Table of elastic constant C12 and elastic constant C44: crystals of three elements

The table below lists the elastic constant C12 and elastic constant C44 of 8 crystals of three elements, which I calculated with PBEsol in VASP.

| crystal | structure | C12 (GPa) | C44 (GPa) |
|---|---|---|---|
| HfNbN | P4/nmm | 169.85 | 107.0 |
| HfZn2O4 | spinel | 154.61 | 69.3 |
| BaGa3Pt | I4mm | 36.25 | 37.5 |
| LuTlSe2 | R-3m | 22.64 | 32.2 |
| CsBiSe2 | R-3m | 16.78 | 23.2 |
| AlCuGe | half-Heusler | 87.78 | 16.9 |
| Cs2PtI6 | Fm-3m | 8.36 | 7.9 |
| TlPbBr3 | cubic perovskite | 5.98 | 1.6 |

On the whole, the elastic constant C44 is higher where the elastic constant C12 is higher. One pair that does not fit is AlCuGe (elastic constant C12 87.78 GPa, elastic constant C44 16.9 GPa) and LuTlSe2 (elastic constant C12 22.64 GPa, elastic constant C44 32.2 GPa). The elastic constant C12 of AlCuGe is higher, and still its elastic constant C44 is lower. I get the highest elastic constant C44 for HfNbN, at 107.0 GPa, and the lowest elastic constant C44 for TlPbBr3, at 1.6 GPa.